In the following table, 7 crystals of four elements are compared by their formation energy, density, volume per atom and band gap, as calculated with HSE06 in the unnamed code. Whether every one of these crystals can actually be made is not settled by such calculations. Some are known only on paper.

| crystal | formation energy (eV/atom) | density (g/cm³) | volume per atom (Å³) | band gap (eV) |
|---|---|---|---|---|
| Ca2AlAgTe4 (I-42m) | -1.00 | 4.02 | 37.5 | 2.4 |
| ZnCd4Te4Se (R3m) | -0.62 | 5.60 | 32.7 | 1.3 |
| Sc2Al4FeGe2 (I4/mmm) | -0.45 | 4.36 | 16.9 | 0.0 |
| Ba2ScAl3O8 (P3) | -3.19 | 3.97 | 15.8 | 5.3 |
| La2InFeO6 (R-3) | -2.62 | 6.92 | 13.1 | 3.4 |
| Ba2LiRuO6 (Fm-3m) | -1.77 | 6.12 | 13.0 | 0.0 |
| HfZn2SnO6 (R3) | -2.11 | 7.55 | 11.5 | 4.3 |

In most cases, a crystal with a higher density than another has the smaller volume per atom of the two. Compared with Ba2ScAl3O8, ZnCd4Te4Se has a higher density (5.60 g/cm³ versus 3.97 g/cm³) but a larger volume per atom (32.7 Å³ versus 15.8 Å³), contrary to the general pattern.

Because density is mean atomic mass divided by volume per atom, a larger volume can be outweighed by heavier atoms. This is the case for ZnCd4Te4Se, whose atoms average 110 u against 38 u for Ba2ScAl3O8, making it the denser crystal. Values of the volume per atom extend from 37.5 Å³ in the case of Ca2AlAgTe4 to 11.5 Å³ in the case of HfZn2SnO6. A mean volume per atom of 13.3 Å³ is found for the 4 crystals that contain oxygen, against 29.0 Å³ for all others in the table.